Notes on crystals of three elements: net spin moment per atom and mean nearest-neighbour distance

This table lists the net spin moment per atom and mean nearest-neighbour distance of 9 crystals of three elements. All values were calculated with PBEsol in the unnamed plane-wave code.

| crystal | structure | net moment per atom (μB) | mean nearest-neighbour distance (Å) |
|---|---|---|---|
| HfCoPt6 | P4/mmm | 0.000 | 2.7364 |
| Ta2Co7Mo4 | R3m | 0.038 | 2.4549 |
| ThCo2As2 | P4/nmm | 0.123 | 2.4925 |
| CoAgMo6 | Pm-3 | 0.145 | 2.4704 |
| TiNbO4 | P-4m2 | 0.150 | 1.9589 |
| ThCo2Si2 | I4/mmm | 0.187 | 2.4467 |
| V3WO8 | Cmmm | 0.374 | 1.9207 |
| VAlCo2 | Heusler | 0.497 | 2.4617 |
| Mn2Co2N | Cmmm | 1.324 | 1.8786 |

Crystals with a larger net spin moment per atom tend to have a smaller mean nearest-neighbour distance. Compare VAlCo2 with TiNbO4. The net spin moment per atom is 0.497 μB for VAlCo2 and 0.150 μB for TiNbO4. By the tendency, you would expect the opposite of what we find: the mean nearest-neighbour distance of VAlCo2 is larger, 2.4617 Å against 1.9589 Å. CoAgMo6 against Ta2Co7Mo4 breaks the tendency too. The net spin moment per atom is 0.145 μB for CoAgMo6 and 0.038 μB for Ta2Co7Mo4, so CoAgMo6 has the larger net spin moment per atom. Even so, CoAgMo6 has the larger mean nearest-neighbour distance, with 2.4704 Å against 2.4549 Å.